Mean nearest-neighbour distance and density of states near the Fermi level: crystals of two elements

This table holds calculated mean nearest-neighbour distance and density of states near the Fermi level for 12 crystals of two elements. The method is HSE06, and the program is the unnamed code.

```
crystal	structure	mean nearest-neighbour distance (Å)	DOS within 0.2 eV of the Fermi level (states/eV per atom)
V2Pd	P4/nmm	2.557	0.63
V2W	I4/mmm	2.616	0.97
TaNb3	Fm-3m	2.853	1.16
Au3Pt	I4/mmm	2.855	0.25
Cu3Ge	P6_3/mmc	2.594	0.22
Cu2Rh	CdI2 type	2.573	0.51
Cu3Pd	P6_3/mmc	2.601	0.24
Al2Ni	P2_1/m	2.467	0.33
CoS	NiAs type	2.304	0.32
TaCu2	P6/mmm	2.512	0.21
TaO2	P4_2/mnm	1.995	0.27
ZrN	rock salt	2.281	0.28
```

Sorting by density of states near the Fermi level does not bring the mean nearest-neighbour distance into any clear order. The density of states near the Fermi level ranges from 0.21 states/eV per atom for TaCu2 up to 1.16 states/eV per atom for TaNb3.